Calculations with PET-MAD-S 1.6 in UPET 0.3.1 gave the density and mean nearest-neighbour distance listed here. The table holds 12 crystals that contain tin. The mean atomic mass is not a calculated result. It follows from the formula.

```
crystal        structure  density (g/cm³)  mean atomic mass (u)  mean nearest-neighbour distance (Å)
Si5Sn               C2/m             3.21                  43.2                                2.387
Ge3SnF8               C2             4.05                  40.7                                1.900
Cu2ZnSnS4           Ama2             4.56                  54.9                                2.300
Si4Sn3C5            P3m1             4.97                  44.0                                2.015
SiSn7              P-43m             5.35                 107.4                                2.722
Sn5PbS6             C2/m             5.47                  82.8                                2.864
Si2Sn3C3            P3m1             5.59                  56.0                                2.171
Ge8Sn4Te8SeS3       P3m1             5.64                  93.8                                2.789
Ge3Sn4C            P-43m             5.82                  88.1                                2.412
ZrSnO4             P-4m2             6.63                  45.7                                2.046
MgHfZnSnO6            R3             7.07                  48.3                                2.014
GeSnPbC              R3m             7.52                 102.6                                2.368
```

The largest mean nearest-neighbour distance in the table belongs to Sn5PbS6. The smallest belongs to Ge3SnF8. There is a tendency here. A larger mean nearest-neighbour distance mostly means a higher mean atomic mass. Si5Sn and Si2Sn3C3 are one exception. The mean nearest-neighbour distance of Si5Sn is larger (2.387 Å against 2.171 Å). But its mean atomic mass is lower (43.2 u against 56.0 u). The mean nearest-neighbour distance of Si5Sn is 2.387 Å. For Ge3Sn4C, it is 2.412 Å, nearly the same. But the mean atomic mass values are 43.2 u and 88.1 u.